For 9 crystals that contain samarium, the table reports the degree of spin polarisation near the Fermi level, density of states near the Fermi level and maximum atomic spin moment, computed at the PBEsol level in FLEUR. All calculations start from structures previously relaxed with PBE. Unlike the other columns, the mean atomic mass is obtained from the formula alone.

| crystal | structure | mean atomic mass (u) | degree of spin polarisation (%) | DOS within 0.2 eV of the Fermi level (states/eV per atom) | max. spin moment of an atom (μB) |
|---|---|---|---|---|---|
| SmCuBiO4 | I4mm | 69.55 | 89 | 0.869 | 5.03 |
| SmY2ClO4 | P4/mmm | 53.45 | 100 | 0.747 | 5.10 |
| SmAl2Pd2 | I4/mmm | 83.43 | 73 | 2.414 | 5.60 |
| SmGa2Pd2 | I4/mmm | 100.53 | 73 | 2.336 | 5.61 |
| SmO | rock salt | 83.18 | 96 | 3.677 | 5.63 |
| SmZn2Pd2 | I4/mmm | 98.79 | 86 | 2.208 | 5.64 |
| LiSmHg2 | Heusler | 139.62 | 68 | 2.755 | 5.69 |
| LaSm | R-3m | 144.63 | 70 | 5.023 | 5.81 |
| CaSm | R-3m | 95.22 | 81 | 5.015 | 5.89 |

Across the table, the mean atomic mass mostly falls as the degree of spin polarisation near the Fermi level rises, though not in every case. One case that departs from this is SmZn2Pd2, whose degree of spin polarisation near the Fermi level of 86 % exceeds the 73 % of SmAl2Pd2, while its mean atomic mass of 98.79 u is higher than the 83.43 u of SmAl2Pd2. Of the crystals listed, 3 contain oxygen. Their mean degree of spin polarisation near the Fermi level is 95 %, against 75 % for the remainder. Within the table, the degree of spin polarisation near the Fermi level is highest for SmY2ClO4, at 100 %, and lowest for LiSmHg2, at 68 %.